For 12 point defects in crystals that contain oxygen, maximum gap near the Fermi level and maximum atomic spin moment were calculated with r2SCAN+D3(BJ) in the unnamed code and are given in the table. The structures used here came from an earlier relaxation with r2SCAN.

| crystal | crystal structure | defect | max. gap near the Fermi level (eV) | max. spin moment of an atom (μB) |
|---|---|---|---|---|
| Ba2LaRuO6 | P-1 | Cl-doped, cell of 40 atoms | 0.8 | 1.675 |
| KClO3 | R3m | Cl vacancy, cell of 44 atoms | 2.7 | 0.299 |
| K6Si2O7 | P2_1/c | N-doped, cell of 30 atoms | 2.0 | 0.522 |
| VS2O8 | R3 | F-doped, cell of 33 atoms | 0.9 | 1.445 |
| TaNbAl2O8 | Pnc2 | Ta vacancy, cell of 47 atoms | 1.7 | 1.078 |
| ZrHfSi2O8 | Cm | 25% V | 1.5 | 0.707 |
| Zr2HfTiO8 | I-42m | Nb-doped, cell of 60 atoms | 2.8 | 0.531 |
| YGaO3 | Pnma | Zn-doped, cell of 40 atoms | 4.3 | 0.182 |
| Mg3AlGaO6 | R3m | Ga vacancy, cell of 43 atoms | 3.2 | 0.609 |
| La2Si2O7 | P2_1/m | Cl-doped, cell of 44 atoms | 4.6 | 0.116 |
| NaTi2BiO6 | R3 | Bi vacancy, cell of 39 atoms | 1.6 | 0.198 |
| SiGeO4 | C2 | Si vacancy, cell of 35 atoms | 1.9 | 0.669 |

Of the crystals listed, Cl-doped La2Si2O7 had the largest maximum gap near the Fermi level, 4.6 eV, and Cl-doped Ba2LaRuO6 the smallest maximum gap near the Fermi level, 0.8 eV. In most pairs of crystals, the one with the larger maximum gap near the Fermi level had the smaller maximum atomic spin moment. The Ga vacancy in Mg3AlGaO6 and the Bi vacancy in NaTi2BiO6 did not fit the tendency. The Ga vacancy in Mg3AlGaO6 had the larger maximum gap near the Fermi level, 3.2 eV against 1.6 eV, and still the larger maximum atomic spin moment, 0.609 μB against 0.198 μB.